Maximum shift of a host atom and defect formation energy computed for palladium interstitials

I calculated the maximum shift of a host atom and defect formation energy of 8 palladium interstitials with PBEsol, using VASP 6.6.1, and the values are collected in the table below.

```
crystal    crystal structure                             defect  max. shift of a host atom (Å)  defect formation energy (eV)
LaPd3             Cu3Au type  Pd interstitial, cell of 33 atoms                           0.51                          0.27
PdTe2              CdI2 type  Pd interstitial, cell of 28 atoms                           0.20                          1.26
Pd                       fcc  Pd interstitial, cell of 28 atoms                           0.37                          6.63
EuAl9CoPd              P-6m2  Pd interstitial, cell of 25 atoms                           0.61                         −0.61
PdSeS                 Pca2_1  Pd interstitial, cell of 25 atoms                           0.60                          0.62
Y2Pd2Pb               P4/mbm  Pd interstitial, cell of 31 atoms                           0.58                          0.63
PdSi                    Pnma  Pd interstitial, cell of 33 atoms                           0.35                          2.46
PdTe               NiAs type  Pd interstitial, cell of 33 atoms                           0.18                          1.42
```

Of all the crystals here, the Pd interstitial in EuAl9CoPd has the largest maximum shift of a host atom, 0.61 Å, and the Pd interstitial in PdTe the smallest maximum shift of a host atom, 0.18 Å. There is a loose tendency for crystals with a larger maximum shift of a host atom to have a lower defect formation energy. One case that goes against this is the Pd interstitial in Pd and the Pd interstitial in PdTe2: the Pd interstitial in Pd has the larger maximum shift of a host atom of the two (0.37 Å against 0.20 Å), yet its defect formation energy of 6.63 eV is higher than the 1.26 eV of the Pd interstitial in PdTe2. These are neutral defects, with energies referred to the pure elements for the atoms added or removed.